### Calculated Poisson's ratio, band gap, Debye temperature and mean nearest-neighbour distance of crystals that contain indium

Calculations with r2SCAN in the unnamed code give the Poisson's ratio, band gap, Debye temperature and mean nearest-neighbour distance for each of the 10 crystals that contain indium in the table.

```
crystal      structure  Poisson's ratio  band gap (eV)  elastic Debye temperature (K)  mean nearest-neighbour distance (Å)
InBi       zinc blende            0.302           0.00                         151.49                                 2.93
In2BiAs          P-4m2            0.299           0.00                         186.43                                 2.74
Ga2In5Sb7          R3m            0.279           0.00                         211.49                                 2.76
In4BiAs3         P-43m            0.293           0.00                         212.98                                 2.70
In2SbAs          P-4m2            0.287           0.00                         220.42                                 2.71
In2SbAs         Pmn2_1            0.285           0.00                         221.12                                 2.69
In2SbAs           Pmm2            0.284           0.00                         221.58                                 2.71
GaIn6P7             R3            0.278           1.16                         319.74                                 2.49
In2BAsP2            Cm            0.266           0.29                         359.96                                 2.21
Sc4AlInN6         Cmmm            0.210           0.82                         808.77                                 2.17
```

With 0.302, the Poisson's ratio of InBi is the highest in the table. The Poisson's ratio of Sc4AlInN6, 0.210, is the lowest. Crystals with a higher Poisson's ratio tend to have a lower Debye temperature, though not without exception. The trend does not hold for In2SbAs (P-4m2) and Ga2In5Sb7. Although In2SbAs (P-4m2) has the higher Poisson's ratio, 0.287 compared with 0.279, its Debye temperature of 220.42 K is higher than that of Ga2In5Sb7, 211.49 K.